Below are the effective hole mass, minimum direct gap and effective electron mass of 7 crystals that contain sulfur, all computed with MGGAC using VASP. The structures were relaxed beforehand with HSE06, a different method.

| crystal | structure | hole mass (mₑ) | minimum direct gap (eV) | electron mass (mₑ) |
|---|---|---|---|---|
| LiAl2AgS4 | I-4 | 1.72 | 3.95 | 0.48 |
| Mg5HgSe2S4 | P3m1 | 0.60 | 2.27 | 0.33 |
| ScInS2 | P6_3/mmc | 0.33 | 1.85 | 0.42 |
| CdAg2SiSe2S2 | C2 | 1.15 | 1.75 | 0.22 |
| MgPb2SeS2 | I4/mmm | 0.52 | 1.71 | 0.32 |
| MgSn2SeS2 | I4/mmm | 0.23 | 1.14 | 0.35 |
| MgGe2SeS2 | I4/mmm | 0.12 | 0.87 | 0.18 |

On the whole, the effective electron mass is larger where the minimum direct gap is larger. CdAg2SiSe2S2 goes against this: its minimum direct gap is larger than that of MgSn2SeS2 (1.75 eV against 1.14 eV), yet its effective electron mass is smaller (0.22 mₑ against 0.35 mₑ). The effective electron mass ranges from 0.18 mₑ for MgGe2SeS2 to 0.48 mₑ for LiAl2AgS4. With one element replaced by the next in its group, the effective electron mass follows no single direction: MgGe2SeS2 0.18 mₑ, MgSn2SeS2 0.35 mₑ, MgPb2SeS2 0.32 mₑ.